Calculated density of states near the Fermi level and mean nearest-neighbour distance for single layers that contain sulfur

For 10 single layers that contain sulfur we calculated the density of states near the Fermi level and mean nearest-neighbour distance with RPBE in SIESTA, and the results are gathered in the table below.

| crystal | DOS within 0.2 eV of the Fermi level (states/eV per atom) | mean nearest-neighbour distance (Å) |
|---|---|---|
| VRe2Se2S4 | 0.361 | 2.42 |
| VMo2Se2S4 | 0.453 | 2.44 |
| VW2Se2S4 | 0.389 | 2.44 |
| TaWS4 | 0.407 | 2.46 |
| TaMoS4 | 0.449 | 2.46 |
| TiTaS4 | 0.585 | 2.48 |
| TiSeS | 0.194 | 2.50 |
| Ti2Se3S | 0.193 | 2.52 |
| TaSnS4 | 0.486 | 2.53 |
| SnTeS | 0.379 | 2.63 |

The density of states near the Fermi level ranges from 0.193 states/eV per atom for Ti2Se3S up to 0.585 states/eV per atom for TiTaS4. The density of states near the Fermi level does not follow the mean nearest-neighbour distance in any recognisable pattern across this set. For the 4 crystals that contain tantalum, the density of states near the Fermi level averages 0.482 states/eV per atom, whereas the other crystals come to 0.328 states/eV per atom on average.